The table below lists Fermi velocity, mean nearest-neighbour distance and density of states near the Fermi level for 17 crystals of two elements, all calculated with r2SCAN+D3(BJ) in GPAW 26.7.0.

| crystal | structure | mean Fermi velocity (×10⁵ m/s) | mean nearest-neighbour distance (Å) | DOS within 0.2 eV of the Fermi level (states/eV per atom) |
|---|---|---|---|---|
| NbTe2 | CdI2 type | 4.6 | 2.79 | 0.625 |
| GaTe | zinc blende | 4.3 | 2.81 | 0.863 |
| AsS | NiAs type | 9.4 | 2.67 | 0.434 |
| TaS2 | R3m | 2.7 | 2.47 | 0.753 |
| ZnAg | CsCl type | 14.7 | 2.70 | 0.230 |
| CdSe | rock salt | 3.1 | 2.82 | 0.181 |
| AuCl | I4/mmm | 5.6 | 2.65 | 0.304 |
| SrMg | CsCl type | 5.2 | 3.61 | 0.870 |
| GeSe2 | R-3m | 3.2 | 2.55 | 0.271 |
| GeC | WC type | 10.6 | 2.22 | 0.342 |
| CuSe | Pmmn | 5.3 | 2.40 | 0.441 |
| HfTe2 | R-3m | 4.1 | 2.88 | 0.170 |
| Ba2N | R-3m | 3.1 | 2.76 | 0.522 |
| GaAs | NiAs type | 8.2 | 2.66 | 0.378 |
| CuS | wurtzite | 4.5 | 2.22 | 0.741 |
| NbS2 | R-3m | 4.4 | 2.47 | 0.611 |
| TaSe2 | R-3m | 5.0 | 2.59 | 0.534 |

Knowing the mean nearest-neighbour distance of a crystal here tells you little about its Fermi velocity. For ZnAg the mean nearest-neighbour distance is 2.70 Å, for AuCl it is 2.65 Å, which is nearly the same. The Fermi velocity, however, is 14.7 ×10⁵ m/s for ZnAg and 5.6 ×10⁵ m/s for AuCl.